The table below lists minimum optical phonon frequency, maximum zone-centre phonon frequency without LO shift, Debye temperature and elastic constant C13 for 15 crystals that contain titanium. All values are calculated, using PET-OMAD-S in UPET 0.3.1.

```
crystal    structure  min. optical phonon at Γ (cm⁻¹)  max. phonon at Γ, no LO shift (cm⁻¹)  elastic Debye temperature (K)  C13 (GPa)
TiRu5W4       P4/mmm                            48.87                                285.81                          380.4        220
Hf2Ti2VN5       R-3m                           101.98                                606.07                          608.9        191
HfTi2C3       I4/mmm                           166.10                                680.86                          675.6        101
Ti3VC2N2         R3m                           153.14                                700.33                          857.5        171
Ti2AlW      P4_2/mmc                           109.51                                321.76                          369.9         83
Ti2Nb3Si3   P6_3/mcm                            66.08                                418.27                          408.0         71
TiTaNbAl5     P4/mmm                           131.70                                320.62                          451.7         74
TiMo3           R-3m                           184.91                                280.21                          373.4        184
HfTiC            R3m                           197.37                                615.60                          352.1         63
NaTiS2          R-3m                           151.82                                384.83                          444.2         39
YTi2S4I       P4/mmm                            38.32                                382.72                          312.3         18
TiW4            I4/m                           145.93                                280.51                          315.1        189
TiAl7Rh3W       P312                            72.37                                375.46                          402.7         82
TiMoN          I-4m2                           183.52                                659.89                          547.0        166
Hf3TiCN3        P4mm                           103.95                                638.49                          549.9         98
```

Ti3VC2N2 has the highest maximum zone-centre phonon frequency without LO shift, at 700.33 cm⁻¹. TiMo3 has the lowest, at 280.21 cm⁻¹. Debye temperature and maximum zone-centre phonon frequency without LO shift tend to go together. Where the Debye temperature is higher, the maximum zone-centre phonon frequency without LO shift is usually higher too. The trend breaks for TiTaNbAl5 and HfTiC. Their Debye temperatures are 451.7 K and 352.1 K, their maximum zone-centre phonon frequencies without LO shift 320.62 cm⁻¹ and 615.60 cm⁻¹. So TiTaNbAl5 has the higher Debye temperature but a lower maximum zone-centre phonon frequency without LO shift. There is a further exception in TiRu5W4 and YTi2S4I. TiRu5W4 has the higher Debye temperature (380.4 K against 312.3 K), but its maximum zone-centre phonon frequency without LO shift of 285.81 cm⁻¹ is lower than the 382.72 cm⁻¹ of YTi2S4I. The 4 crystals that contain carbon have a mean maximum zone-centre phonon frequency without LO shift of 658.82 cm⁻¹. The others average 392.38 cm⁻¹.